# Values of Poisson's ratio and formation energy in crystals that contain hafnium

The 11 crystals that contain hafnium in the table below were calculated with PBEsol in the unnamed plane-wave code, and for each we give the Poisson's ratio and formation energy.

| crystal | structure | Poisson's ratio | formation energy (eV/atom) |
|---|---|---|---|
| HfTi2C3 | I4/mmm | 0.21 | -0.898 |
| HfTi3C4 | P4/mmm | 0.21 | -0.899 |
| ZrHf2AlN | Cmc2_1 | 0.23 | -1.040 |
| HfVB2 | P4/mmm | 0.25 | -0.309 |
| HfNiGe | half-Heusler | 0.26 | -0.792 |
| HfTiNbN3 | I4mm | 0.26 | -1.648 |
| MgHfSi | P6_3/mmc | 0.28 | -0.202 |
| HfSi4C5 | I-4 | 0.28 | -0.135 |
| Sr2HfNbO6 | P4/mmm | 0.29 | -3.124 |
| ZrHf2WN4 | P3m1 | 0.29 | -1.389 |
| HfTi3Ge2 | I4mm | 0.30 | -0.685 |

Looking at the formation energy, the largest value belongs to HfSi4C5 (-0.135 eV/atom) and the smallest to Sr2HfNbO6 (-3.124 eV/atom). Comparing the formation energy with the Poisson's ratio, no clear trend emerges across these crystals.